Calculated mean nearest-neighbour distance and density of crystals of four elements

Calculations with PBEsol in GPAW gave the mean nearest-neighbour distance and density shown here for 9 crystals of four elements. The mean atomic mass follows directly from the formula of each crystal and is not a result of the calculations.

```
crystal      structure  mean nearest-neighbour distance (Å)  density (g/cm³)  mean atomic mass (u)
NaLiGa2Te4       I-42m                                2.697             4.48                    85
ZnAlGaSe4          I-4                                2.419             4.81                    68
Na3InCo2O6        C2/m                                2.054             5.30                    33
Al3Ga2InTe6         Cm                                2.862             6.03                    92
Ba3Ti2SnO9        Cmm2                                2.113             6.45                    51
In2Fe2SeC         P4mm                                2.330             6.92                    72
ZnHg2PbTe4        Pmm2                                2.756             7.00                   148
Lu2YAlN         P4/mmm                                2.498             8.03                    96
InAg9SnBi         Amm2                                2.904            10.55                   118
```

Na3InCo2O6 has the smallest mean nearest-neighbour distance in the table, at 2.054 Å. The largest mean nearest-neighbour distance, 2.904 Å, is found for InAg9SnBi. The table shows a tendency for the mean nearest-neighbour distance to be larger in crystals whose mean atomic mass is higher. An exception is In2Fe2SeC: its mean atomic mass is higher than that of ZnAlGaSe4 (72 u against 68 u), but its mean nearest-neighbour distance is smaller (2.330 Å against 2.419 Å).